Calculated values of the volume per atom and formation energy are given below for 16 crystals that contain molybdenum. They were obtained with rev-vdW-DF2, using VASP 6.6.1.

| crystal | volume per atom (Å³) | formation energy (eV/atom) |
|---|---|---|
| Zr2TiMoS8 (P2/m) | 19.991 | -1.3538 |
| HfMo2Se6 (P-3m1) | 21.399 | -0.6846 |
| MoSnS4 (C2/m) | 20.692 | -0.5457 |
| ReMo3S8 (Imm2) | 17.750 | -0.8826 |
| MoGeSe2S2 (Cm) | 21.028 | -0.3241 |
| WMoSn2Se8 (Imm2) | 23.037 | -0.2484 |
| WMo2S6 (P3m1) | 17.854 | -1.0156 |
| Mo2Te3Se (P3m1) | 24.047 | -0.3443 |
| Mo2P3 (P-6m2) | 15.567 | -0.5752 |
| Re2Mo2SeS7 (P3m1) | 17.926 | -0.6766 |
| V2WMoTe8 (P-6m2) | 25.222 | -0.2246 |
| ReMoTeSeS2 (P3m1) | 19.799 | -0.4695 |
| W2MoSe2S4 (Cm) | 18.815 | -0.8593 |
| TaMoO4 (Pm) | 11.956 | -2.2824 |
| MoO3 (P2_1/m) | 12.752 | -2.0822 |
| Mo2TeS3 (P-6m2) | 19.510 | -0.7836 |

As a rule, though not without exceptions, the crystals with the larger volumes per atom are also those with the higher formation energies. The tendency does not hold for Zr2TiMoS8 and Mo2P3. Here Zr2TiMoS8 has the larger volume per atom (19.991 Å³, against 15.567 Å³ for Mo2P3), but its formation energy, -1.3538 eV/atom, is lower than the -0.5752 eV/atom found for Mo2P3.